## Results on volume per atom and density of states near the Fermi level for crystals of space group R-3m

For 12 crystals of space group R-3m, volume per atom and density of states near the Fermi level were calculated with VASP 6.6.1 at the PBE level, and the results are collected below.

```
crystal	volume per atom (Å³)	DOS within 0.2 eV of the Fermi level (states/eV per atom)
CrFe3	10.94	1.4
Hf2Ti3C5	11.16	0.2
Zr3TiN4	11.52	0.4
Cu5Ru2	12.71	0.9
In2Cu3Rh3	15.15	0.7
Cu5Pt	15.39	0.4
NiRuGe4	16.64	0.5
TiAl4	16.70	0.6
LiMg	21.08	0.4
Zr2Si	21.74	0.4
AlSn	23.05	0.5
CaMg	32.95	1.0
```

As far as this table goes, knowing the density of states near the Fermi level says little about the volume per atom. Ranked by volume per atom, CaMg stands at the top with 32.95 Å³ and CrFe3 at the bottom with 10.94 Å³. The 3 crystals that contain titanium have a mean volume per atom of 13.13 Å³, and the others one of 18.85 Å³.